## Single layers: electron affinity, energy above the bulk, ionisation energy and minimum direct gap

The electron affinity, energy above the bulk, ionisation energy and minimum direct gap given here for 14 single layers are computed values. They come from rev-vdW-DF2 calculations carried out with Quantum ESPRESSO.

```
crystal	electron affinity (eV)	energy above the bulk (J/m²)	ionisation energy (eV)	minimum direct gap (eV)
SnSO4	4.0	0.62	8.326	4.4
ZrSn3S8	6.1	0.28	6.763	1.2
ZrS2	5.5	0.32	6.574	1.6
PdPt3S8	5.3	0.31	6.526	1.4
P	4.4	0.31	6.363	2.2
Hf2TiS6	5.6	0.33	6.344	1.1
ZrHfSe3S	5.4	0.31	5.860	0.6
Hf3Se5S	5.1	0.30	5.847	1.5
GeP	4.2	0.40	5.796	1.7
PdS2	4.5	0.42	5.782	1.7
NbSn2BiO6	2.9	0.21	5.686	2.9
LiHO	1.5	0.25	5.260	3.8
GePbO2	2.5	0.33	4.853	2.7
SnPb2O3	2.4	0.33	4.665	2.2
```

No clear trend links the energy above the bulk to the minimum direct gap here. The energy above the bulk of SnSO4 is the highest in this set, at 0.62 J/m². At the other end, NbSn2BiO6 has an energy above the bulk of 0.21 J/m².